Minimum direct gap and effective electron mass across crystals of four elements

For 8 crystals of four elements we now have minimum direct gap and effective electron mass, calculated at the r2SCAN level in VASP. They are all in the table.

```
crystal            minimum direct gap (eV)  electron mass (mₑ)
BaHfSi3O9 (P-6c2)                     5.53               0.613
ZrHf2SiO8 (Cmm2)                      3.19               0.831
BaSrTi2O6 (Pmm2)                      2.53               0.697
Na2AlGaTe4 (Pc)                       2.21               0.333
Al2Ga2InN5 (Cm)                       2.13               0.217
YScGa2N4 (Cm)                         1.81               0.219
Cd2Pb3Te3Se2 (Cm)                     1.46               0.655
LiZrAlPd (F-43m)                      1.27               1.060
```

Minimum direct gap and effective electron mass look unrelated in this set, at least as far as we can tell from the table. On average, the minimum direct gap is 3.75 eV for the 3 crystals that contain oxygen and 1.78 eV for the others.